Screening of crystals that contain fluorine: band gaps

Listed below are the band gaps of 9 crystals that contain fluorine, as obtained from calculations at the PBEsol level with Quantum ESPRESSO. The geometries were taken from an earlier relaxation with PBE. The column for mean atomic mass is derived from the chemical formulae rather than from the calculations.

| crystal | structure | band gap (eV) | mean atomic mass (u) |
|---|---|---|---|
| Li2AuF3 | I4/mmm | 0.00 | 44.64 |
| K2CrTlF6 | Fm-3m | 2.00 | 44.86 |
| CdSnF4 | R-3m | 2.07 | 51.19 |
| CdPb2F6 | I4/mmm | 3.18 | 71.20 |
| NaTiTlF6 | F-43m | 3.82 | 43.25 |
| PbF2 | fluorite | 4.32 | 81.73 |
| Li2SnF6 | P-31m | 4.91 | 27.40 |
| BaSrF4 | R-3m | 6.36 | 50.16 |
| LaF3 | P6_3/m | 6.54 | 48.98 |

The data do not indicate a systematic dependence of the band gap on the mean atomic mass.